Calculations with PBEsol, run in FLEUR MaX-R8.1, gave the minimum direct gaps of 8 crystals that contain tellurium, which are listed in the table. The crystal structures had been relaxed beforehand with PBE. The mean atomic mass was taken from the chemical formula and was not calculated.

| crystal | minimum direct gap (eV) | mean atomic mass (u) |
|---|---|---|
| ZnPbTe2 (P3m1) | 1.3 | 132 |
| MgHgTeSe (Pmm2) | 0.3 | 108 |
| Mg4CdTe5 (R3m) | 1.5 | 85 |
| MgZn3Te4 (Pmm2) | 1.2 | 91 |
| Cs2TeCl6 (Fm-3m) | 2.9 | 67 |
| Mg4Te3Se (P3m1) | 1.9 | 70 |
| MgTe (P6_3mc) | 2.2 | 76 |
| BeTe (wurtzite) | 2.7 | 68 |

In this set, the minimum direct gap was largest for Cs2TeCl6, with 2.9 eV, and smallest for MgHgTeSe, with 0.3 eV. On the whole, the minimum direct gap was smaller where the mean atomic mass was higher, although the tendency was not strict. Comparing ZnPbTe2 with MgHgTeSe went against the tendency: the mean atomic mass of ZnPbTe2 was higher (132 u against 108 u), yet its minimum direct gap was larger (1.3 eV against 0.3 eV). Splitting the table gave a mean minimum direct gap of 1.4 eV for the 5 crystals that contain magnesium and of 2.3 eV for the rest.